A comparison of density, minimum direct gap and lattice parameter a among crystals of space group R3m that contain tellurium

The following table summarises calculated density, minimum direct gap and lattice parameter a for 10 crystals of space group R3m that contain tellurium, obtained with PBE+D3(BJ) in CP2K 2026.2.

| crystal | density (g/cm³) | minimum direct gap (eV) | a (Å) |
|---|---|---|---|
| LiAlTe2 | 4.2 | 0.36 | 4.308 |
| La4Te3S3 | 5.3 | 0.96 | 4.403 |
| MgZn2Cd2Te5 | 5.3 | 0.78 | 4.478 |
| GaTe | 5.4 | 0.51 | 4.091 |
| ZnCdTeSe | 5.6 | 0.67 | 4.330 |
| SbAsTe2Se | 6.4 | 0.27 | 4.074 |
| CuBiTeSe | 6.5 | 0.66 | 4.631 |
| AgBiTeSe | 6.6 | 0.84 | 4.862 |
| HgPbTeSe | 6.7 | 0.54 | 4.684 |
| Bi2TeSeS | 7.5 | 0.20 | 4.191 |

At 4.862 Å, the lattice parameter a of AgBiTeSe is largest among these crystals, and at 4.074 Å, that of SbAsTe2Se is smallest. The lattice parameter a and the minimum direct gap broadly rise together. Where the lattice parameter a is larger, the minimum direct gap is usually larger too. The trend does not hold for every pair. For HgPbTeSe the lattice parameter a is 4.684 Å, larger than the 4.403 Å of La4Te3S3, but the minimum direct gap of HgPbTeSe is 0.54 eV, which is smaller than the 0.96 eV found for La4Te3S3. Taking the 3 crystals that contain bismuth as one group, their mean lattice parameter a comes to 4.561 Å, against 4.338 Å for all other crystals in the table. LiAlTe2 and ZnCdTeSe have almost the same lattice parameter a, 4.308 Å and 4.330 Å, yet their values of the minimum direct gap differ clearly, at 0.36 eV and 0.67 eV.

It should be kept in mind that such calculations say nothing about whether each of these crystals can be made. Some are known only on paper.